## A comparison of minimum direct gap, reflectance at 589 nm and refractive index at 193 nm in crystals that contain indium

For this report, 18 crystals that contain indium were studied. Their minimum direct gap, reflectance at 589 nm and refractive index at 193 nm, as calculated with PBEsol in VASP, are shown in the table.

```
crystal,structure,minimum direct gap (eV),reflectance at 589 nm (%),refractive index at 193 nm
MgZnGa2In2O8,Pm,1.622,14.4,2.132
InGaZnO4,R3m,1.159,14.8,2.218
La2AlInO6,R-3,4.287,15.3,2.531
ZnGa2In2CdO8,Pm,0.859,15.4,2.092
TaNbIn2O8,P2,3.544,17.4,1.861
Al7InN8,P-3m1,3.789,18.6,3.446
LaInO3,cubic perovskite,2.268,18.8,2.118
Mg2InAgS4,I-42m,1.631,20.6,2.365
AlGa4In3N8,Pm,0.756,21.0,2.354
Sc2In2N3F3,C2,1.965,22.9,1.727
GaInS3,Cc,1.240,24.0,2.267
In2S3,Cc,1.550,24.8,1.965
GaInCu2S4,I-42m,0.261,27.0,2.087
ScInAg2S4,P2/m,1.323,29.5,1.577
In2Te3,I4_1md,1.204,32.0,1.198
Sc2In2P3F3,C2,0.446,36.4,1.419
Sc2In2As3F3,C2,0.167,41.4,1.258
In3Os,P4_2/mnm,0.665,46.5,0.945
```

Al7InN8 has the highest refractive index at 193 nm in the table (3.446), while the lowest refractive index at 193 nm belongs to In3Os (0.945). As a rough trend, the reflectance at 589 nm is lower for crystals whose refractive index at 193 nm is higher.

An exception is GaInS3: its refractive index at 193 nm is higher than that of TaNbIn2O8 (2.267 against 1.861), yet its reflectance at 589 nm is higher (24.0 % against 17.4 %). For Sc2In2N3F3 1.727, Sc2In2P3F3 1.419, Sc2In2As3F3 1.258, where only one element is replaced by the next one down its group, the refractive index at 193 nm goes down with each step.